**Defect formation energy and maximum shift of a host atom of point defects in crystals that contain hafnium**

This page lists the defect formation energy and maximum shift of a host atom of 12 point defects in crystals that contain hafnium. I calculated all values with PET-MAD-S 1.6 in UPET 0.3.1.

| crystal | crystal structure | defect | defect formation energy (eV) | max. shift of a host atom (Å) |
|---|---|---|---|---|
| HfSi | Pnma | Hf vacancy, cell of 31 atoms | 1.705 | 0.105 |
| ZrHf5N6 | P2/m | N vacancy (site 4 of 4), cell of 23 atoms | 3.219 | 0.032 |
| ZrHfN2 | P-6m2 | N vacancy, cell of 35 atoms | 3.851 | 0.067 |
| Zr2Hf2C3 | R3m | C vacancy (site 2 of 3), cell of 27 atoms | 2.173 | 0.105 |
| ZrHfO4 | Pc | H interstitial, cell of 25 atoms | 1.272 | 0.266 |
| Hf2AlN | P6_3/mmc | Al-on-Hf antisite, cell of 32 atoms | 2.190 | 0.084 |
| ZrHfPtS6 | – | Hf vacancy, sheet, cell of 35 atoms | 9.520 | 0.281 |
| Hf6AlSiC4 | P-6m2 | Hf vacancy (site 1 of 3), cell of 35 atoms | 4.709 | 0.819 |
| Hf5CN4 | Immm | Hf vacancy (site 2 of 3), cell of 29 atoms | 3.258 | 0.097 |
| HfSi2 | Cmcm | C interstitial, cell of 31 atoms | 2.174 | 0.281 |
| Hf2TaC3 | Immm | C vacancy (site 1 of 2), cell of 29 atoms | 1.496 | 0.116 |
| HfTaC2 | P-6m2 | C vacancy (next to 3 Hf and 2 Ta), cell of 31 atoms | 2.264 | 0.127 |

Of all entries, the Hf vacancy in ZrHfPtS6 has the highest defect formation energy, at 9.520 eV, and the H interstitial in ZrHfO4 has the lowest, at 1.272 eV. I see no clear relation between defect formation energy and maximum shift of a host atom in this table.

For the defects, I used the neutral state and the pure elements as the source and sink of atoms.